The values below are calculated with PBE in VASP 6.6.1 and cover the density of states near the Fermi level and defect formation energy of 13 point defects in crystals that contain aluminium.

| crystal | crystal structure | defect | DOS within 0.4 eV of the Fermi level (states/eV per atom) | defect formation energy (eV) |
|---|---|---|---|---|
| Al4Bi2SbP | P3m1 | P vacancy, cell of 31 atoms | 0.188 | 2.8 |
| AlBSb2 | R3m | Al vacancy, cell of 27 atoms | 0.203 | 0.6 |
| Al13Os4 | C2/m | Os-on-Al antisite (site 5 of 7), cell of 34 atoms | 0.260 | 0.7 |
| Ti2AlC | P6_3/mmc | Al-on-Ti antisite, cell of 32 atoms | 0.409 | 1.8 |
| TaNbAl6 | C2/m | Al vacancy (next to 8 Al, 3 Nb and 1 Ta), cell of 23 atoms | 0.390 | 2.7 |
| HfTaAlC | P-3m1 | Hf vacancy, cell of 31 atoms | 0.457 | 5.5 |
| AlIr | P3m1 | C interstitial, −3% biaxial strain in the (0001) plane, cell of 33 atoms | 0.466 | 1.8 |
| Al10CuPt4 | I4/mmm | Al vacancy (site 2 of 3), cell of 29 atoms | 0.396 | 2.4 |
| Zn2AlNi3 | P4/mmm | Ni vacancy (14-fold site), cell of 23 atoms | 0.464 | 1.1 |
| Ti2NbAl5 | Pmm2 | Nb-on-Al antisite (site 2 of 5), −3% biaxial strain in the (100) plane, cell of 32 atoms | 0.591 | 0.9 |
| Hf2Al3Cu | R-3m | Cu-on-Al antisite, cell of 24 atoms | 0.758 | 0.6 |
| ZrAl3 | I4/mmm | Zr vacancy, cell of 35 atoms | 0.380 | 1.0 |
| AlIn2P3 | P-3m1 | In vacancy, cell of 23 atoms | 0.545 | 1.9 |

The Cu-on-Al antisite in Hf2Al3Cu has the highest density of states near the Fermi level in the table (0.758 states/eV per atom), and the P vacancy in Al4Bi2SbP has the lowest density of states near the Fermi level (0.188 states/eV per atom). No consistent trend links the defect formation energy to the density of states near the Fermi level among the crystals listed.

The energies given here are for neutral defects, with the pure elements as the source and sink of atoms.